Here you find calculated ionisation energy, electron affinity and band gap for 11 sheets that contain germanium. The method is HSE06, and the program is VASP. Before these calculations, the structures were relaxed with a different method, rev-vdW-DF2.

```json
[
  {"crystal": "TiGeO3", "form": "single layer", "ionisation energy (eV)": 6.4, "electron affinity (eV)": 3.471, "band gap (eV)": 2.88},
  {"crystal": "GeC", "form": "turned 180°, C over Ge", "ionisation energy (eV)": 5.3, "electron affinity (eV)": 2.705, "band gap (eV)": 2.62},
  {"crystal": "GeSnS3", "form": "single layer", "ionisation energy (eV)": 6.1, "electron affinity (eV)": 3.497, "band gap (eV)": 2.60},
  {"crystal": "GeS", "form": "single layer", "ionisation energy (eV)": 5.4, "electron affinity (eV)": 3.036, "band gap (eV)": 2.35},
  {"crystal": "Ge4SeS3", "form": "single layer", "ionisation energy (eV)": 4.9, "electron affinity (eV)": 3.138, "band gap (eV)": 1.78},
  {"crystal": "Sc2Ge2S5", "form": "2 layers", "ionisation energy (eV)": 6.2, "electron affinity (eV)": 4.804, "band gap (eV)": 1.42},
  {"crystal": "Sc2Ge2Se5", "form": "single layer", "ionisation energy (eV)": 6.1, "electron affinity (eV)": 4.726, "band gap (eV)": 1.36},
  {"crystal": "GeSe", "form": "5 layers", "ionisation energy (eV)": 4.8, "electron affinity (eV)": 3.579, "band gap (eV)": 1.26},
  {"crystal": "GePbPBr", "form": "single layer", "ionisation energy (eV)": 5.5, "electron affinity (eV)": 4.291, "band gap (eV)": 1.23},
  {"crystal": "La2GeI2", "form": "single layer", "ionisation energy (eV)": 5.1, "electron affinity (eV)": 4.354, "band gap (eV)": 0.74},
  {"crystal": "Ge2BiSbSe5", "form": "turned 180°, Se over Sb", "ionisation energy (eV)": 5.3, "electron affinity (eV)": 4.648, "band gap (eV)": 0.69}
]
```

Crystals with a larger electron affinity tend to have a smaller band gap. Take Sc2Ge2S5 and GePbPBr. The electron affinity of Sc2Ge2S5 is larger (4.804 eV vs. 4.291 eV), but its band gap is larger (1.42 eV vs. 1.23 eV). This goes against the trend. 4 crystals in the table contain selenium. Their mean band gap is 1.27 eV. For the others, the mean is 1.98 eV.